## Calculated mean nearest-neighbour distance, surface energy and work function of films with (010) faces

We calculated the mean nearest-neighbour distance, surface energy and work function for 10 films with (010) faces with PBE in Quantum ESPRESSO, and the results are listed below.

| crystal | crystal structure | film | mean nearest-neighbour distance (Å) | surface energy (J/m²) | work function (eV) |
|---|---|---|---|---|---|
| In4Sn(010) | C2/m | 5.3 Å | 3.10 | 0.366 | 3.98 |
| CaZnCd(010) | Ima2 | 8.0 Å | 2.86 | 0.783 | 2.94 |
| NbW(010) | Cmmm | 18.2 Å | 2.77 | 2.639 | 4.61 |
| TaW2(010) | Fmmm | 9.2 Å | 2.74 | 2.974 | 4.73 |
| AgW4(010) | Fmmm | 6.7 Å | 2.69 | 2.611 | 4.77 |
| ZrHfSi4(010) | Amm2 | 5.5 Å | 2.54 | 1.978 | 4.48 |
| Pd2Pt4Ge3(010) | Amm2 | 11.5 Å | 2.50 | 1.284 | 4.79 |
| FeCo(010) | P2_1/m | 16.0 Å | 2.41 | 2.318 | 4.82 |
| Hf3O8(010) | Cmmm | 16.8 Å | 2.05 | 0.623 | 6.78 |
| LiBC5(010) | Amm2 | 3.8 Å | 1.46 | 3.491 | 5.68 |

The work function runs from 2.94 eV for CaZnCd(010) up to 6.78 eV for Hf3O8(010). There is a tendency here: a larger mean nearest-neighbour distance usually goes along with a smaller work function. Here is one case that does not fit: the mean nearest-neighbour distance is 2.74 Å for TaW2(010) and 2.54 Å for ZrHfSi4(010), while the work function is 4.73 eV for TaW2(010) and 4.48 eV for ZrHfSi4(010), so TaW2(010) has the larger work function of the two.